### Bulk modulus, shear modulus and mean nearest-neighbour distance across crystals of space group Cm

The table below lists the bulk modulus, shear modulus and mean nearest-neighbour distance of 9 crystals of space group Cm, calculated with PET-OMat-S in UPET.

```
crystal,bulk modulus (GPa),shear modulus (GPa),mean nearest-neighbour distance (Å)
Mg3Sn2PbSe3S3,52,27,2.76
KScAl2Au2,45,18,2.70
Al5GaSb4P2,56,32,2.54
Al4SbAs2P,64,37,2.46
AlGa5As3P3,67,43,2.41
NiPd2RuSi8,137,19,2.41
Nb5VN3,237,100,2.11
InB5P6,122,85,2.01
ScAl4GaN6,177,98,1.92
```

At 100 GPa, the shear modulus of Nb5VN3 is the highest listed, whereas that of KScAl2Au2, at 18 GPa, is the lowest. Sorting the table by shear modulus shows the mean nearest-neighbour distance changing in the opposite direction in most cases, if not in all. Among the crystals that break the pattern are Al5GaSb4P2 and NiPd2RuSi8, where a higher shear modulus for Al5GaSb4P2 (32 GPa against 19 GPa) goes with a larger mean nearest-neighbour distance (2.54 Å against 2.41 Å).